Band gaps of crystals of space group R3m

We calculate the band gaps of 10 crystals of space group R3m with HSE06@PBE, running GPAW 26.7.0, and collect the results in this table. The calculations start from structures already relaxed with PBE+D3(BJ). The formula alone fixes the mean atomic mass, so this column is not a calculated result.

```
crystal     mean atomic mass (u)  band gap (eV)
LiInPCl                       47          1.647
HgPbSe2                      141          1.001
LiYNCl                        36          4.774
GeSnP2                        63          0.784
In2PI                         97          1.239
HfSeS                         97          0.912
AlGaO3                        29          3.629
LiYPCl                        41          2.682
TaNbMo2O11                    43          4.178
Sb2Te2Se                     116          0.223
```

The table's largest band gap belongs to LiYNCl (4.774 eV), its smallest to Sb2Te2Se (0.223 eV). The mean atomic mass and the band gap tend to move in opposite directions: a higher mean atomic mass usually comes with a smaller band gap. HgPbSe2 breaks the pattern relative to GeSnP2. Its mean atomic mass is higher (141 u against 63 u), while its band gap is larger (1.001 eV against 0.784 eV). The 3 crystals that contain selenium have a mean band gap of 0.712 eV. The others average 2.705 eV.